How crystals of space group Cm that contain nitrogen compare in shear modulus and density

Using PET-MAD-S 1.6 as implemented in UPET 0.3.1, we computed the shear modulus and density of 14 crystals of space group Cm that contain nitrogen, and the table shows them side by side. These results say nothing about whether each crystal can be made. Some of them have so far existed only on paper.

```
crystal        shear modulus (GPa)  density (g/cm³)
In4SbP2N                        30              5.6
Al2GaIn3As3N3                   43              5.4
YGaIn4N6                        53              6.4
Y2ScAlGaN5                      61              5.4
YAl3In4N8                       66              5.6
Al2GaAsN2                       79              4.5
Ga5AsN4                         86              6.1
Al2Ga3InN6                     103              5.5
Al5InN6                        112              4.1
AlGa5N6                        113              5.7
YSc3Al2N6                      114              4.4
NaLiSi4N6                      122              3.1
W4MoN5                         128             14.8
Hf3NbC2N2                      153             11.9
```

NaLiSi4N6 has the lowest density in the set, 3.1 g/cm³, while that of W4MoN5 is the highest, at 14.8 g/cm³. In this table, shear modulus and density show no clear relation. Among the 8 crystals that contain aluminium, the mean density is 5.1 g/cm³, compared with 8.0 g/cm³ among the others.